The table lists the maximum atomic spin moment and maximum gap near the Fermi level of 10 point defects in crystals that contain nitrogen, calculated with r2SCAN+D3(BJ) in VASP. The calculations used structures relaxed at the PBEsol level.

```
crystal   crystal structure                                      defect  max. spin moment of an atom (μB)  max. gap near the Fermi level (eV)
MgGeN2                 P3m1         Ge-on-Mg antisite, cell of 36 atoms                               0.0                               0.637
Mg3H3N                Pm-3m                 H vacancy, cell of 55 atoms                               0.0                               1.729
LiH2N                   I-4  Li vacancy (4-fold site), cell of 31 atoms                               0.2                               3.582
Si5GeN8                R-3m                   C-doped, cell of 28 atoms                               0.3                               1.491
Si3N4                  P31c                   C-doped, cell of 28 atoms                               0.4                               3.189
AlN                wurtzite                Al vacancy, cell of 35 atoms                               0.5                               3.312
Na3NO3                 I4cm                                     8.33% F                               0.6                               0.826
Ge2SiN4                  Pm  Ge vacancy (site 4 of 4), cell of 27 atoms                               0.7                               1.923
Si2GeN4                  Pm  Ge vacancy (site 2 of 2), cell of 27 atoms                               0.7                               2.631
Si3Ge3N8                 Pm  Si vacancy (site 1 of 3), cell of 27 atoms                               0.8                               1.942
```

The maximum atomic spin moment averages 0.6 μB over the 5 entries that contain silicon and 0.3 μB over all other entries. The data give no consistent trend linking maximum gap near the Fermi level to maximum atomic spin moment.